For this part of the work we calculated the lattice parameter c and volume per atom of 9 crystals of space group P-4, using LDA as implemented in VASP, and the results are collected in the table below.

| crystal | c (Å) | volume per atom (Å³) |
|---|---|---|
| Zn4Si3GeN8 | 8.4078 | 10.26 |
| Ti3Si5C8 | 8.8600 | 11.11 |
| Ta3Si5C8 | 8.8885 | 11.56 |
| Hf3Si5C8 | 8.9974 | 12.01 |
| Zr3Si5C8 | 8.9455 | 12.15 |
| Ba2Ca2Hf3TiO12 | 8.1441 | 12.78 |
| Zn4Si3GeP8 | 10.4592 | 18.60 |
| Zn4Si3GeAs8 | 10.9280 | 21.14 |
| Zn4Si3GeSb8 | 11.8837 | 26.77 |

Of all the entries, Zn4Si3GeSb8 shows the largest volume per atom, namely 26.77 Å³, and Zn4Si3GeN8 the smallest, namely 10.26 Å³. On the whole, crystals with a larger volume per atom also tend to have a larger lattice parameter c, although the trend is not without exceptions. Against this trend, Ba2Ca2Hf3TiO12 combines a larger volume per atom than Ta3Si5C8 (12.78 Å³ versus 11.56 Å³) with a lattice parameter c that is smaller (8.1441 Å versus 8.8885 Å). The mean volume per atom of the 4 crystals that contain germanium is 19.19 Å³. The crystals that remain have a mean volume per atom of 11.92 Å³.